Calculated volume per atom and band gap for crystals of three elements

Below are calculated volume per atom and band gap for 17 crystals of three elements. Method: vdW-DF-cx, program: SIESTA. The mean atomic mass column isn't a calculated result. It follows directly from the formula.

| crystal | structure | volume per atom (Å³) | mean atomic mass (u) | band gap (eV) |
|---|---|---|---|---|
| HfTaSe4 | P2/m | 23.235 | 112.55 | 0.00 |
| CsPbF3 | R3c | 22.171 | 79.42 | 3.37 |
| Ti2I3Cl3 | Pm | 30.029 | 72.85 | 0.00 |
| TaNbS5 | Cmcm | 33.513 | 62.02 | 0.00 |
| CaRh2P2 | I4/mmm | 15.668 | 61.57 | 0.00 |
| Nb2Al3Ni | P6_3/mmc | 14.792 | 54.24 | 0.00 |
| VMoC | P2/m | 11.553 | 52.97 | 0.00 |
| Sr2PH | P3m1 | 28.882 | 51.81 | 1.67 |
| Rb2SeCl6 | Fm-3m | 27.680 | 51.40 | 2.13 |
| CoPdO2 | R-3m | 10.209 | 49.34 | 0.00 |
| MgIn2O4 | spinel | 13.258 | 45.42 | 1.79 |
| TiMoN2 | Pmm2 | 9.732 | 42.96 | 0.00 |
| BaCuH3 | cubic perovskite | 11.787 | 40.78 | 0.00 |
| Cu2GeO4 | I4_1/amd | 10.807 | 37.67 | 0.00 |
| Mg5Zn2O7 | Immm | 9.706 | 26.02 | 2.56 |
| CaMg3F8 | Pm-3m | 11.215 | 22.08 | 6.22 |
| H2SO3 | P1 | 10.538 | 13.68 | 5.06 |

The volume per atom runs from 9.706 Å³ for Mg5Zn2O7 up to 33.513 Å³ for TaNbS5. As a rule, though with exceptions, the mean atomic mass is higher where the volume per atom is larger. This does not hold for CaMg3F8 and TiMoN2, though: the volume per atom of CaMg3F8 is larger (11.215 Å³ compared with 9.732 Å³), yet its mean atomic mass is lower than that of TiMoN2 (22.08 u compared with 42.96 u). The same thing happens with TaNbS5 and HfTaSe4. With 33.513 Å³, TaNbS5 has the larger volume per atom (against 23.235 Å³ for HfTaSe4), but its mean atomic mass is lower: 62.02 u against 112.55 u. Mean volume per atom: 10.904 Å³ for the 5 crystals that contain oxygen, 20.021 Å³ for all others.